The band gap and mean nearest-neighbour distance of sheets that contain sulfur

The table lists the band gap and mean nearest-neighbour distance of 11 sheets that contain sulfur. All values were calculated with PBE in ABINIT.

```
crystal  band gap (eV)  mean nearest-neighbour distance (Å)
ReMoS4             0.0                                2.395
GeSn2S6            1.2                                2.484
HfSnS4             0.3                                2.566
SiSn2S6            1.2                                2.409
MoSnS4             0.0                                2.452
TiReS4             0.0                                2.392
CdS                0.9                                2.691
ReWS4              0.0                                2.399
TiSn2S6            0.5                                2.506
GeS                1.3                                2.373
ZrSnS4             0.3                                2.574
```

Of all entries, the mean nearest-neighbour distance of CdS is largest (2.691 Å). That of GeS is smallest (2.373 Å). Between band gap and mean nearest-neighbour distance, no clear connection appears in this table.